# Calculated density of states near the Fermi level, work function and surface energy of films that contain iridium

The table lists the density of states near the Fermi level, work function and surface energy of 12 films that contain iridium, calculated with PBEsol in VASP 6.6.1.

| crystal | crystal structure | film | DOS within 0.2 eV of the Fermi level (states/eV per atom) | work function (eV) | surface energy (J/m²) |
|---|---|---|---|---|---|
| Co3Ni2Ir(10-10) | P-3m1 | 6.6 Å | 1.5 | 4.88 | 2.7 |
| PtIr3(001) | Pmmn | 10.9 Å | 1.2 | 4.97 | 3.3 |
| IrO2(001) | Pa-3 | 4.9 Å | 0.8 | 5.52 | 1.9 |
| AlIr(110) | CsCl type | 4.2 Å | 0.8 | 5.09 | 2.4 |
| NiIrGe2(010) | P2_1/m | 3.6 Å | 0.7 | 4.70 | 1.4 |
| NbIrSi(100) | Pnma | 6.4 Å | 0.5 | 4.88 | 3.3 |
| PtIrSi2(010) | P2_1/m | 7.1 Å | 0.5 | 4.95 | 2.2 |
| Ir2RuSi6(100) | I4/mmm | 7.9 Å | 0.4 | 4.93 | 1.5 |
| Al2CuIr(110) | P4/mmm | 6.3 Å | 0.4 | 4.83 | 1.6 |
| BaIr2P2(101) | I4/mmm | 11.3 Å | 0.4 | 4.08 | 1.1 |
| Al3Cu2Ir(010) | Cmmm | 18.8 Å | 0.3 | 4.80 | 1.4 |
| Li2GaIr(110) | F-43m | 6.3 Å | 0.2 | 3.80 | 1.2 |

Of all entries, the density of states near the Fermi level is highest for Co3Ni2Ir(10-10), at 1.5 states/eV per atom, and lowest for Li2GaIr(110), at 0.2 states/eV per atom. A higher surface energy mostly goes with a higher density of states near the Fermi level. NbIrSi(100) and IrO2(001) do not follow this: NbIrSi(100) has the higher surface energy (3.3 J/m² against 1.9 J/m²), but its density of states near the Fermi level is lower (0.5 states/eV per atom against 0.8 states/eV per atom). Likewise, Al2CuIr(110) has a higher surface energy than NiIrGe2(010) (1.6 J/m² vs. 1.4 J/m²) but the lower density of states near the Fermi level of the two (0.4 states/eV per atom vs. 0.7 states/eV per atom).